The density of states near the Fermi level, surface energy and work function given below for 10 films with (10-10) faces that contain silicon come from calculations with PBE in VASP.

| crystal | crystal structure | film | DOS within 0.2 eV of the Fermi level (states/eV per atom) | surface energy (J/m²) | work function (eV) |
|---|---|---|---|---|---|
| Fe2Si(10-10) | P-3m1 | 13.6 Å | 0.68 | 2.2 | 4.62 |
| AlCo2Si2(10-10) | P-3m1 | 10.2 Å | 0.51 | 2.2 | 4.72 |
| NbReSi(10-10) | P-62m | 6.0 Å | 1.02 | 2.7 | 4.44 |
| TaSiC2(10-10) | P6_3mc | 13.9 Å | 0.32 | 1.5 | 4.03 |
| Co2NiSi6(10-10) | P-3m1 | 9.8 Å | 0.44 | 1.8 | 4.93 |
| PdPtSi(10-10) | P-62m | 11.2 Å | 0.29 | 1.5 | 4.83 |
| TiCoSi(10-10) | P-62m | 20.9 Å | 0.88 | 2.8 | 3.90 |
| TiReSi(10-10) | P-62m | 19.7 Å | 0.49 | 2.7 | 4.51 |
| Pd2Si(10-10) | P-62m | 11.3 Å | 0.28 | 1.4 | 4.71 |
| WSiC2(10-10) | P6_3mc | 8.1 Å | 0.36 | 1.6 | 4.35 |

On the whole, crystals with a higher density of states near the Fermi level also tend to have a higher surface energy, although the trend is not without exceptions. Fe2Si(10-10) and TiReSi(10-10) run against this tendency. Although the density of states near the Fermi level of Fe2Si(10-10) is higher, 0.68 states/eV per atom as against 0.49 states/eV per atom, its surface energy (2.2 J/m²) is lower than that of TiReSi(10-10) (2.7 J/m²). TiCoSi(10-10) stands out with the highest surface energy, 2.8 J/m², whereas the lowest value, 1.4 J/m², is found for Pd2Si(10-10).